The table below gives the calculated band gap and density of 12 crystals of space group P3m1 that contain sulfur, obtained with PBE in the unnamed plane-wave code. With PBE, band gaps are typically smaller than those measured. Volumes from PBE tend to be slightly larger than measured, which makes the densities slightly too low.

```
crystal   band gap (eV)  density (g/cm³)
ZnCdTeS4           0.00             4.50
Zn4SO3             0.00             5.03
CdHg3S4            0.00             6.54
Cd4Se3S            0.59             5.18
Ga2TeS5            0.78             3.54
CdS                1.07             4.61
Zn4Se3S            1.23             4.85
Zn3Se2S            1.26             4.77
MgCd2S3            1.53             3.82
Be2S5              2.21             1.47
MgZn2S3            2.23             3.29
MgS                3.37             2.02
```

Crystals with a higher density tend to have a smaller band gap. Compare Zn4Se3S and ZnCdTeS4: 4.85 g/cm³ against 4.50 g/cm³ for the density, but 1.23 eV against 0.00 eV for the band gap, so the band gap of Zn4Se3S is larger despite its higher density. The mean band gap is 2.38 eV for the 3 crystals that contain magnesium and 0.79 eV for the others.